### Table of volume per atom and net spin moment per atom for crystals that contain phosphorus

We ran PBE calculations in VASP for 11 crystals that contain phosphorus, and the table gives their volume per atom and net spin moment per atom.

\begin{tabular}{lrrr}
\hline
crystal & structure & volume per atom (Å³) & net moment per atom (μB) \\
\hline
V3FeP2C & P-62m & 11.4 & 0.000 \\
LiNd2AgP4 & P-4m2 & 19.0 & 0.734 \\
V2As2P & C2/m & 15.9 & 0.000 \\
NiAuP3 & C2/m & 16.4 & 0.000 \\
CrFeAs2P6 & C2/c & 16.2 & 0.206 \\
Mn3FeP8 & P2/m & 13.2 & 0.250 \\
EuZnAlP2 & P2/m & 19.8 & 1.400 \\
MnCoAsP7 & Cc & 15.3 & 0.000 \\
Sc2Mn12P7 & P-6 & 12.3 & 0.904 \\
VRuP6 & P-1 & 15.8 & 0.198 \\
BaMn6Ni3P5 & P6\_3/mmc & 13.5 & 0.371 \\
\hline
\end{tabular}

In this table, the volume per atom and the net spin moment per atom are not related in any clear way. The volume per atom ranges from 11.4 Å³ for V3FeP2C up to 19.8 Å³ for EuZnAlP2.

With PBE, volumes tend to come out slightly too large, which makes the densities slightly too low.